Results for crystals of space group P4/mmm: shear modulus, elastic constant C33 and elastic constant C44

The table lists 14 crystals of space group P4/mmm with their shear modulus, elastic constant C33 and elastic constant C44, all calculated with PET-OMat-S in UPET.

\begin{tabular}{lrrr}
\hline
crystal & shear modulus (GPa) & C33 (GPa) & C44 (GPa) \\
\hline
Pb4Te3Se & 18.2 & 89.22 & 9 \\
La2ZnPt & 14.3 & 66.53 & 10 \\
Ga2Cu & 18.4 & 98.92 & 19 \\
Ti3Ru2Mo & 73.0 & 319.79 & 59 \\
HfNbN2 & 110.5 & 562.43 & 65 \\
CoCu2Ag & 45.5 & 152.21 & 65 \\
ZnAl3Pd12 & 37.2 & 174.49 & 72 \\
TiAl5WMo & 49.6 & 213.94 & 76 \\
Sr2ZrHfO6 & 93.4 & 323.00 & 77 \\
BaZrGa2O6 & 88.5 & 274.70 & 91 \\
Fe6CoGe & 66.4 & 172.25 & 113 \\
NbZn2Ni9 & 79.2 & 236.03 & 115 \\
TaWC2 & 166.4 & 687.03 & 125 \\
NbRu6Mo & 126.7 & 371.87 & 172 \\
\hline
\end{tabular}

Crystals with a higher shear modulus mostly have a higher elastic constant C44 as well, though not in every case. Compare HfNbN2 and Fe6CoGe: the shear modulus is 110.5 GPa for HfNbN2 and 66.4 GPa for Fe6CoGe, while the elastic constant C44 is 65 GPa and 113 GPa. So here the higher shear modulus goes with the lower elastic constant C44. Of the crystals in the table, NbRu6Mo has the highest elastic constant C44, 172 GPa, and Pb4Te3Se the lowest, 9 GPa.